Calculations with PW91 in SIESTA have given us the formation energy and density of states near the Fermi level of 12 crystals that contain platinum, which are set out in the table below.

| crystal | formation energy (eV/atom) | DOS within 0.2 eV of the Fermi level (states/eV per atom) |
|---|---|---|
| Pt2SiGe (Pmn2_1) | −0.521 | 0.25 |
| Co2PtSi6 (Immm) | −0.402 | 0.27 |
| NiPd2PtSi4 (Pm) | −0.504 | 0.28 |
| CoNi2PtSi4 (Pm) | −0.524 | 0.28 |
| Ni2Pt2Si3Ge (Pm) | −0.503 | 0.34 |
| Al2Pt (antifluorite) | −0.868 | 0.40 |
| Pt2Te3Se (Pm) | −0.273 | 0.40 |
| Cu6PtRh (P-6m2) | −0.012 | 0.56 |
| PtMo (Pmma) | −0.327 | 0.77 |
| PtWMo2 (P4/mmm) | −0.068 | 0.83 |
| CuPt (CsCl type) | −0.112 | 1.01 |
| MnCoPdPt5 (Pmm2) | −0.181 | 1.18 |

There is a general tendency for the formation energy to be higher where the density of states near the Fermi level is higher, even if not every crystal follows it. The comparison between Al2Pt and Co2PtSi6 runs the other way. Although the density of states near the Fermi level of Al2Pt is higher, at 0.40 states/eV per atom against 0.27 states/eV per atom, its formation energy is lower, at −0.868 eV/atom against −0.402 eV/atom.

A further exception appears in the comparison of MnCoPdPt5 with Cu6PtRh, where the higher density of states near the Fermi level belongs to MnCoPdPt5 (1.18 states/eV per atom as opposed to 0.56 states/eV per atom) even though the formation energy of MnCoPdPt5, −0.181 eV/atom, is lower than that of Cu6PtRh, −0.012 eV/atom. The 5 crystals that contain silicon have a mean density of states near the Fermi level of 0.28 states/eV per atom, against 0.74 states/eV per atom for the remaining ones.